# Results for crystals that contain tungsten: effective hole masses

For 6 crystals that contain tungsten, the effective hole masses were calculated with rVV10, using VASP 6.6.1, and the results are collected in the table. The mean atomic mass is given for reference and is obtained from the formula alone.

| crystal | structure | mean atomic mass (u) | hole mass (mₑ) |
|---|---|---|---|
| W4Te7Se | P3m1 | 142.29 | 1.2 |
| W4Te5Se3 | Cm | 134.19 | 1.3 |
| WMoTe4 | C2/m | 131.70 | 1.4 |
| WMo3Te8 | Imm2 | 124.37 | 1.4 |
| WMo3Te8 | Pmm2 | 124.37 | 1.4 |
| WMoO6 | Pmn2_1 | 46.97 | 1.8 |

The effective hole mass and the mean atomic mass move mostly in opposite directions: a larger effective hole mass usually goes with a lower mean atomic mass. Of all crystals in the table, WMoO6 has the largest effective hole mass, at 1.8 mₑ, and W4Te7Se the smallest, at 1.2 mₑ.